### Calculated density of states near the Fermi level, energy above the bulk and band gap for sheets that contain tellurium

I calculated the density of states near the Fermi level, energy above the bulk and band gap of 7 sheets that contain tellurium with r2SCAN+D3(BJ) in GPAW, and the results are in the table below.

\begin{tabular}{lrrrr}
\hline
crystal & form & DOS within 0.2 eV of the Fermi level (states/eV per atom) & energy above the bulk (J/m²) & band gap (eV) \\
\hline
GaSbTeSe2 & single layer & 0.090 & 0.325 & 0.000 \\
SnTeS & 5 layers & 0.231 & 0.320 & 0.000 \\
TaPtTe5 & single layer & 0.245 & 0.402 & 0.000 \\
PtTe & 2 layers & 0.455 & 0.748 & 0.000 \\
GeTeSe & 4 layers & 0.509 & 0.356 & 0.000 \\
TaWTe2S2 & 2 layers & 0.544 & 0.534 & 0.000 \\
TiMoTe4 & 2 layers & 0.606 & 0.579 & 0.000 \\
\hline
\end{tabular}

Of all the crystals here, PtTe has the highest energy above the bulk (0.748 J/m²), while SnTeS has the lowest (0.320 J/m²). There is a general tendency for the energy above the bulk and the density of states near the Fermi level to rise together, though not in every case. This does not hold for PtTe and TaWTe2S2. Although PtTe has a higher energy above the bulk, 0.748 J/m² against 0.534 J/m², its density of states near the Fermi level of 0.455 states/eV per atom is lower than the 0.544 states/eV per atom of TaWTe2S2.